**Crystals with the Heusler structure compared by density of states near the Fermi level and Fermi velocity**

The table collects calculated density of states near the Fermi level and Fermi velocity for 12 crystals with the Heusler structure. The method was PBEsol, and the program GPAW 26.7.0. The column for mean atomic mass is included for comparison. It is fixed by the formula rather than obtained from the calculations.

| crystal | DOS within 0.2 eV of the Fermi level (states/eV per atom) | mean atomic mass (u) | mean Fermi velocity (×10⁵ m/s) |
|---|---|---|---|
| ZrAlGa2 | 0.91 | 64.41 | 4.611 |
| TiTaFe2 | 0.78 | 85.13 | 3.473 |
| ScNi2Sn | 0.63 | 70.26 | 3.765 |
| NbGaNi2 | 0.61 | 70.00 | 3.286 |
| LiNi2Si | 0.58 | 38.10 | 5.187 |
| ScPt2Sn | 0.51 | 138.46 | 6.323 |
| ScPd2Sn | 0.48 | 94.13 | 4.930 |
| ScInPt2 | 0.45 | 137.48 | 7.479 |
| CaCdAu2 | 0.38 | 136.61 | 9.518 |
| HfInAg2 | 0.35 | 127.26 | 7.097 |
| Li2CuBi | 0.34 | 71.60 | 7.350 |
| HfInCu2 | 0.32 | 105.10 | 7.469 |

As a rule, though not always, the crystals whose density of states near the Fermi level is higher are those whose Fermi velocity is lower. Not every pair fits, however. For ZrAlGa2 and NbGaNi2 the density of states near the Fermi level is 0.91 states/eV per atom and 0.61 states/eV per atom, and the Fermi velocity is 4.611 ×10⁵ m/s and 3.286 ×10⁵ m/s, so the higher density of states near the Fermi level here goes with the higher Fermi velocity. ScInPt2 and HfInAg2 also run against the tendency. Although the density of states near the Fermi level of ScInPt2 is higher (0.45 states/eV per atom, compared with 0.35 states/eV per atom for HfInAg2), its Fermi velocity is higher, at 7.479 ×10⁵ m/s as opposed to 7.097 ×10⁵ m/s. The mean density of states near the Fermi level is 0.37 states/eV per atom for the 3 crystals that contain indium and 0.58 states/eV per atom for the rest of the table. Looking down the column for density of states near the Fermi level, we find the highest value for ZrAlGa2 (0.91 states/eV per atom) and the lowest for HfInCu2 (0.32 states/eV per atom). In the series ScNi2Sn 0.63 states/eV per atom, ScPd2Sn 0.48 states/eV per atom, ScPt2Sn 0.51 states/eV per atom, only one element changes, moving down its group, but the density of states near the Fermi level neither rises nor falls all the way.